Computed estimated Vickers hardness and Debye temperature across crystals of four elements

For 11 crystals of four elements, the estimated Vickers hardness and Debye temperature were calculated with PBE using VASP 6.6.1, and the table gives the results.

| crystal | estimated Vickers hardness (GPa) | elastic Debye temperature (K) |
|---|---|---|
| Al2GaAsN2 (Imm2) | 9.9 | 527.1 |
| Al5GaAs4P2 (Cm) | 6.4 | 409.0 |
| Al3Ga2InP6 (P31m) | 6.7 | 432.5 |
| AlGaSbP (P3m1) | 5.5 | 334.2 |
| In4SbAsP2 (Amm2) | 3.8 | 239.7 |
| In3SbAsP (Cm) | 3.7 | 231.1 |
| AlInSbP (Pm) | 4.3 | 278.9 |
| Al3Ga2InSb6 (P31m) | 4.0 | 249.3 |
| GaInAsP (I2_12_12_1) | 5.4 | 306.9 |
| AlGaIn2As4 (Pmm2) | 4.6 | 277.8 |
| AlIn2AsP2 (P3m1) | 5.1 | 316.1 |

Crystals with a higher estimated Vickers hardness mostly have a higher Debye temperature as well. The tendency fails for GaInAsP and AlIn2AsP2. Although GaInAsP has the higher estimated Vickers hardness, 5.4 GPa against 5.1 GPa, its Debye temperature of 306.9 K is lower than the 316.1 K of AlIn2AsP2. Averaged over the 8 crystals that contain indium, the Debye temperature is 291.5 K, against 423.4 K for the rest. Al2GaAsN2 has the highest Debye temperature, 527.1 K, while In3SbAsP has the lowest, 231.1 K.